## Sheets that contain calcium: band gap and mean nearest-neighbour distance

Each row of the table belongs to one of 6 sheets that contain calcium and shows its band gap and mean nearest-neighbour distance, as the unnamed code calculates them with PBE+D3(BJ).

```
crystal             form  band gap (eV)  mean nearest-neighbour distance (Å)
Ca2CuBr2O2      2 layers          0.000                               2.3856
CaBiS2F         2 layers          0.548                               2.5076
CaAsTe3         2 layers          0.813                               2.6909
CaCdBr4     single layer          3.396                               2.8258
CaCdI4          2 layers          2.389                               3.0381
CaPb3I8         2 layers          2.750                               3.1772
```

The smallest mean nearest-neighbour distance belongs to Ca2CuBr2O2 (2.3856 Å), the largest mean nearest-neighbour distance to CaPb3I8 (3.1772 Å). As a rule, the mean nearest-neighbour distance is larger where the band gap is larger. CaCdBr4 runs against this tendency: its band gap is larger than that of CaCdI4 (3.396 eV against 2.389 eV), yet its mean nearest-neighbour distance is smaller (2.8258 Å against 3.0381 Å).